## Computed values for crystals that contain tellurium: band gap and volume per atom

The band gap and volume per atom of 9 crystals that contain tellurium are shown below. They were computed with VASP 6.6.1 at the r2SCANh level. The mean atomic mass comes from the formula alone, not from the calculations.

```
crystal,structure,band gap (eV),mean atomic mass (u),volume per atom (Å³)
ZnTe,P6_422,1.55,96.49,25.8
CdAu2SiTe4,I-42m,0.40,130.60,30.5
Mg3ZnTe4,P-43m,2.93,81.09,32.3
Mg3HgTe4,P-43m,2.04,97.99,33.9
BeTe,zinc blende,2.83,68.31,22.5
Mg3BeTe4,P-43m,3.45,74.04,30.5
Li2CdSiTe4,I-42m,2.19,83.10,30.4
CdCu2SiTe4,I-42m,1.32,97.25,27.9
Mg3CdTe4,P-43m,2.90,86.97,33.9
```

The band gap of Mg3BeTe4 is 3.45 eV. This is the largest value in the table. The band gap of CdAu2SiTe4 is the smallest, at 0.40 eV. The band gap and the mean atomic mass tend to move in opposite directions. A larger band gap usually goes with a lower mean atomic mass. The tendency does not hold for Mg3ZnTe4 and BeTe. The band gap of Mg3ZnTe4 is larger: 2.93 eV against 2.83 eV. But its mean atomic mass is higher: 81.09 u against 68.31 u. The table holds 3 crystals that contain silicon. The mean band gap is 1.30 eV for these and 2.62 eV for the rest.